### Elastic constant C13 and longitudinal speed of sound of crystals of space group I4_1/a

Calculated values of the elastic constant C13 and longitudinal speed of sound follow for 8 crystals of space group I4_1/a. The method is PET-OMAD-S, and the program is UPET.

```
crystal  C13 (GPa)  longitudinal speed of sound (km/s)
NaIO4         18.2                               3.267
NaReO4        21.7                               2.869
BaWO4         41.6                               3.799
BaMoO4        42.8                               4.281
ZrHfO4        60.7                               5.812
BiAsO4        92.1                               5.024
YAsO4         93.0                               6.594
NiAu2O4       99.4                               4.576
```

The elastic constant C13 and the longitudinal speed of sound tend to rise together. Compare NiAu2O4 with ZrHfO4: the elastic constant C13 is 99.4 GPa and 60.7 GPa, so NiAu2O4 has the higher elastic constant C13. The longitudinal speed of sound of NiAu2O4 (4.576 km/s) is nevertheless lower than that of ZrHfO4 (5.812 km/s). In the table, YAsO4 has the highest longitudinal speed of sound, at 6.594 km/s, and NaReO4 has the lowest longitudinal speed of sound, at 2.869 km/s. For BiAsO4, the elastic constant C13 is 92.1 GPa and the longitudinal speed of sound is 5.024 km/s. For YAsO4, these are 93.0 GPa and 6.594 km/s. The elastic constant C13 is nearly the same, the longitudinal speed of sound clearly is not.